# Films with (100) faces and their mean nearest-neighbour distance and surface energy

The table below lists the mean nearest-neighbour distance and surface energy of 11 films with (100) faces, calculated with PBE in VASP.

| crystal | crystal structure | film | mean nearest-neighbour distance (Å) | surface energy (J/m²) |
|---|---|---|---|---|
| Al2Ga3Sb2As3(100) | I-4m2 | 6.3 Å | 2.530 | 0.6 |
| Al3SbAs2(100) | I-4m2 | 6.3 Å | 2.516 | 0.7 |
| LiNiO2(100) | C2/m | 9.6 Å | 1.916 | 1.0 |
| WP2(100) | C2/m | 11.2 Å | 2.421 | 1.5 |
| ZrCoP2(100) | P4/nmm | 5.4 Å | 2.373 | 1.6 |
| ZnSiN2(100) | Pna2_1 | 13.2 Å | 1.786 | 1.8 |
| TaPd3(100) | I4/mmm | 5.9 Å | 2.696 | 2.1 |
| TaNi3(100) | Pmmn | 4.2 Å | 2.455 | 2.2 |
| Ti2PdPtSi2(100) | Pmn2_1 | 7.6 Å | 2.466 | 2.2 |
| PtMo(100) | Pmma | 9.0 Å | 2.674 | 2.2 |
| FeNi3(100) | I4/mmm | 5.3 Å | 2.461 | 2.3 |

Start with the extremes: the mean nearest-neighbour distance is largest for TaPd3(100), at 2.696 Å, and smallest for ZnSiN2(100), at 1.786 Å. Compare the mean nearest-neighbour distance and surface energy columns: no clear pattern links them.